Calculated density, mean nearest-neighbour distance and formation energy for crystals of three elements

We calculated density, mean nearest-neighbour distance and formation energy for 10 crystals of three elements. The method was PBE, and the program was GPAW 26.7.0. The formula of each crystal fixes its mean atomic mass. The calculations play no part in it.

```
crystal                density (g/cm³)  mean nearest-neighbour distance (Å)  formation energy (eV/atom)  mean atomic mass (u)
LuHgSn (half-Heusler)             9.94                               2.9927                     -0.2080                164.76
SrPb3Te4 (Pm-3m)                  7.03                               3.3015                     -0.7266                152.45
Zr2Al3Tl3 (P-4m2)                 8.66                               3.0429                     -0.0537                109.57
Ag3SI (R32)                       6.46                               2.6470                     -0.1187                 96.51
MgMnTe2 (P-4m2)                   4.27                               2.7412                     -0.4913                 83.61
Ga2InAs3 (C222_1)                 5.16                               2.5298                     -0.3060                 79.84
Nb4Co7Cu (P2/m)                   9.14                               2.4955                     -0.1200                 70.64
ZrSi3Ge4 (Amm2)                   4.02                               2.4659                      0.2344                 58.25
Li2MgSn (Heusler)                 3.48                               2.8956                     -0.3343                 39.22
Si3SnO8 (P3m1)                    2.29                               1.6475                     -2.2576                 27.58
```

Crystals with a higher mean atomic mass mostly have a larger mean nearest-neighbour distance as well. One exception involves Ga2InAs3 and Li2MgSn. Of the two, Ga2InAs3 has the higher mean atomic mass, 79.84 u to 39.22 u. Its mean nearest-neighbour distance, at 2.5298 Å, is smaller than the 2.8956 Å of Li2MgSn. The largest mean nearest-neighbour distance belongs to SrPb3Te4. The smallest belongs to Si3SnO8.